Below are the density of states near the Fermi level and mean nearest-neighbour distance of 11 films with (11-20) faces. All values were calculated with PBEsol using GPAW.

| crystal | crystal structure | film | DOS within 0.2 eV of the Fermi level (states/eV per atom) | mean nearest-neighbour distance (Å) |
|---|---|---|---|---|
| Si3Ge2C(11-20) | P3m1 | 5.5 Å | 0.41 | 2.16 |
| CaSi2(11-20) | – | 12 Å, Ca at the surface | 0.22 | 2.60 |
| CoCu2(11-20) | CdI2 type | 3.7 Å | 0.91 | 2.38 |
| NbAlN2(11-20) | R-3m | 4.3 Å | 0.36 | 2.05 |
| ScBC(11-20) | – | 7 Å, Sc at the surface | 0.44 | 1.89 |
| YB2(11-20) | – | 12 Å, Y at the surface | 0.37 | 2.06 |
| Mo5P2C3(11-20) | – | 7 Å, P at the surface | 0.56 | 2.20 |
| Ti(11-20) | P6/mmm | 6.8 Å | 1.89 | 2.63 |
| ScAuGe(11-20) | P6_3mc | 6.5 Å | 0.75 | 2.69 |
| GaInTe2(11-20) | R-3m | 8.4 Å | 0.39 | 2.79 |
| Sc4Ta6C5(11-20) | – | 8 Å, Sc at the surface | 0.87 | 2.11 |

We see no clear relation between the density of states near the Fermi level and the mean nearest-neighbour distance in this table. Of the crystals in the table, Ti(11-20) has the highest density of states near the Fermi level, at 1.89 states/eV per atom, and CaSi2(11-20) the lowest, at 0.22 states/eV per atom.